### Results for crystals of three elements: shear modulus and effective hole mass

For 14 crystals of three elements, the shear modulus and effective hole mass were computed with Quantum ESPRESSO using PBE. The values are collected in the table below.

```
crystal          structure  shear modulus (GPa)  hole mass (mₑ)
GaAlSb2              P-4m2                 29.4             0.1
Al2GaSb3              P3m1                 29.3             0.1
YTaO4             I4_1/amd                 39.0             4.7
LiAlO2                R-3m                 99.7             1.8
Sc2SeO2             I4/mmm                 28.1             0.5
Si4SnC5              I-4m2                154.0             0.5
Cs3KBr4              Im-3m                  6.7             1.8
ScTaO4                Cmmm                 95.2             2.2
GaAlN2              Pmn2_1                111.8             0.6
SiCO4               C222_1                 64.5             2.0
CdPb3F8              Pm-3m                 21.5             2.4
TlPbI3    cubic perovskite                  5.4             0.1
Al4N3F3                 C2                 84.6             2.0
Y2MgTe4              P-6m2                  4.4             0.7
```

Of the crystals listed, Si4SnC5 has the highest shear modulus, at 154.0 GPa, and Y2MgTe4 the lowest, at 4.4 GPa. Across these crystals, shear modulus and effective hole mass appear to vary independently of one another.